The table lists band gap and ionisation energy for 10 films with (010) faces. We compute all values with AM05 in SIESTA. The structures come from an earlier relaxation with r2SCAN, a different method from the one used here.

| crystal | crystal structure | film | band gap (eV) | ionisation energy (eV) |
|---|---|---|---|---|
| ZrTiO4(010) | P2_1/m | 3.8 Å | 4.03 | 7.4 |
| OsP2(010) | Pnnm | 14.7 Å | 0.54 | 5.3 |
| Pb3TeSe2(010) | C2/c | 13.2 Å | 0.82 | 4.6 |
| Al4GaSb5(010) | Imm2 | 10.9 Å | 0.60 | 4.6 |
| Ge2Sb2Te5(010) | Cm | 12.0 Å | 0.50 | 4.4 |
| Y2Si2O7(010) | P2_1/c | 16.2 Å | 4.40 | 6.2 |
| Ta2O5(010) | Pmmn | 6.5 Å | 1.74 | 5.4 |
| LiBO2(010) | P2_1/c | 10.9 Å | 5.66 | 6.4 |
| Si2Ge3Sn(010) | Imm2 | 6.1 Å, H-capped | 1.09 | 4.1 |
| ZnSiAsP(010) | Cc | 7.7 Å | 0.78 | 5.2 |

The ionisation energy is highest for ZrTiO4(010) (7.4 eV) and lowest for Si2Ge3Sn(010) (4.1 eV). We see a general tendency for a higher ionisation energy to go with a larger band gap. Not every pair follows the pattern. For OsP2(010) and Si2Ge3Sn(010), the ionisation energies are 5.3 eV and 4.1 eV, so OsP2(010) has the higher ionisation energy, yet the band gaps are 0.54 eV and 1.09 eV, and the band gap of OsP2(010) is the smaller one. We split the table: 4 crystals contain oxygen and average 6.4 eV for the ionisation energy, the remaining ones 4.7 eV.